The following table contains calculated values: the effective electron mass, band gap and formation energy of 14 crystals of space group I4/mmm that contain fluorine, obtained with r2SCAN in VASP 6.6.1.

```json
[
  {"crystal": "Cs2SiCl2F4", "electron mass (mₑ)": 0.510, "band gap (eV)": 6.21, "formation energy (eV/atom)": -2.877},
  {"crystal": "K3ScCl4F2", "electron mass (mₑ)": 2.865, "band gap (eV)": 4.91, "formation energy (eV/atom)": -2.612},
  {"crystal": "Au5Cl4F", "electron mass (mₑ)": 0.439, "band gap (eV)": 1.21, "formation energy (eV/atom)": -0.084},
  {"crystal": "ScAlTl2F8", "electron mass (mₑ)": 0.590, "band gap (eV)": 4.81, "formation energy (eV/atom)": -3.383},
  {"crystal": "Ag5Br4F", "electron mass (mₑ)": 0.253, "band gap (eV)": 0.61, "formation energy (eV/atom)": -0.611},
  {"crystal": "ScAg3Cl4F2", "electron mass (mₑ)": 0.595, "band gap (eV)": 3.03, "formation energy (eV/atom)": -1.598},
  {"crystal": "Al2ClF5", "electron mass (mₑ)": 0.496, "band gap (eV)": 5.61, "formation energy (eV/atom)": -3.402},
  {"crystal": "Cd4CF4", "electron mass (mₑ)": 0.234, "band gap (eV)": 1.67, "formation energy (eV/atom)": -1.400},
  {"crystal": "Cs2InAgCl2F4", "electron mass (mₑ)": 0.451, "band gap (eV)": 2.64, "formation energy (eV/atom)": -2.271},
  {"crystal": "Ag5I4F", "electron mass (mₑ)": 0.217, "band gap (eV)": 0.71, "formation energy (eV/atom)": -0.464},
  {"crystal": "Bi2Cl5F", "electron mass (mₑ)": 0.185, "band gap (eV)": 1.66, "formation energy (eV/atom)": -1.274},
  {"crystal": "Na5Cl4F", "electron mass (mₑ)": 0.475, "band gap (eV)": 5.04, "formation energy (eV/atom)": -2.145},
  {"crystal": "Ag5Cl4F", "electron mass (mₑ)": 0.323, "band gap (eV)": 0.80, "formation energy (eV/atom)": -0.686},
  {"crystal": "Cs2InAgCl4F2", "electron mass (mₑ)": 0.368, "band gap (eV)": 1.97, "formation energy (eV/atom)": -1.965}
]
```

Of the crystals listed, Cs2SiCl2F4 has the largest band gap, 6.21 eV, and Ag5Br4F the smallest, 0.61 eV. The formation energy and the band gap tend to move in opposite directions: where the formation energy is higher, the band gap is usually smaller. Au5Cl4F and Ag5Br4F form an exception: with formation energy values of -0.084 eV/atom and -0.611 eV/atom, the band gap of Au5Cl4F (1.21 eV) is larger than that of Ag5Br4F (0.61 eV). Another case that does not follow the tendency concerns Na5Cl4F and ScAlTl2F8. Na5Cl4F has the higher formation energy of the two (-2.145 eV/atom compared with -3.383 eV/atom), whereas its band gap is larger, at 5.04 eV compared with 4.81 eV for ScAlTl2F8. The band gap does not change in one direction along the series Ag5Cl4F 0.80 eV, Ag5Br4F 0.61 eV, Ag5I4F 0.71 eV, although only one element is replaced by the next one down its group. Separating the 6 crystals that contain silver from the others gives mean band gaps of 1.63 eV and 3.89 eV, respectively.

Whether all of these crystals can actually be made is not shown by calculations of this kind, and some of them exist only on paper.